We calculated the maximum shift of a host atom, outward shift of the neighbours and defect formation energy of 10 silicon vacancies in crystals that contain silicon with PBE. The runs were done in VASP 6.6.1. The table shows the results.

```
crystal     crystal structure                                                            defect  max. shift of a host atom (Å)  mean outward shift of neighbours (Å)  defect formation energy (eV)
Si                       Ia-3                                      Si vacancy, cell of 31 atoms                           1.13                                  -0.4                          1.89
Si5Ge                  Cmc2_1                        Si vacancy (site 5 of 5), cell of 35 atoms                           0.49                                  -0.1                          3.29
Zr2TiPtSi4                 Pm  Si vacancy (next to 2 Pt, 2 Si, 2 Ti and 3 Zr), cell of 31 atoms                           0.20                                  -0.1                          0.74
W3MoSi8                  Immm                        Si vacancy (site 3 of 3), cell of 35 atoms                           0.14                                   0.0                          2.52
TaWSi4                   C2/m         Si vacancy (next to 5 Si, 2 Ta and 3 W), cell of 35 atoms                           0.13                                   0.0                          2.76
V3Si                    Pm-3n                                      Si vacancy, cell of 31 atoms                           0.04                                   0.0                          4.90
Si5GeN8                    Pm                        Si vacancy (site 4 of 5), cell of 27 atoms                           0.16                                   0.1                         11.18
Si3GeO8                  Immm                        Si vacancy (site 1 of 2), cell of 35 atoms                           0.14                                   0.1                         13.32
Si2GeN4                    Cc                        Si vacancy (site 1 of 2), cell of 27 atoms                           0.28                                   0.2                          9.72
SiO2                       C2                        Si vacancy (site 2 of 3), cell of 23 atoms                           1.46                                   0.4                          7.59
```

Crystals with a larger outward shift of the neighbours mostly have a higher defect formation energy. The Si vacancy in SiO2 is an exception. Its outward shift of the neighbours is larger than that of the Si vacancy in Si3GeO8 (0.4 Å against 0.1 Å). But its defect formation energy is lower: 7.59 eV against 13.32 eV. A further exception is the Si vacancy in W3MoSi8 compared with the Si vacancy in Si5Ge. The outward shift of the neighbours of the Si vacancy in W3MoSi8 is larger, 0.0 Å compared with -0.1 Å. Yet its defect formation energy, 2.52 eV, is lower than the 3.29 eV of the Si vacancy in Si5Ge. The largest value of the outward shift of the neighbours is 0.4 Å, for the Si vacancy in SiO2. The smallest is -0.4 Å, for the Si vacancy in Si. We treat neutral defects only. The energies assume exchange of atoms with the pure elements.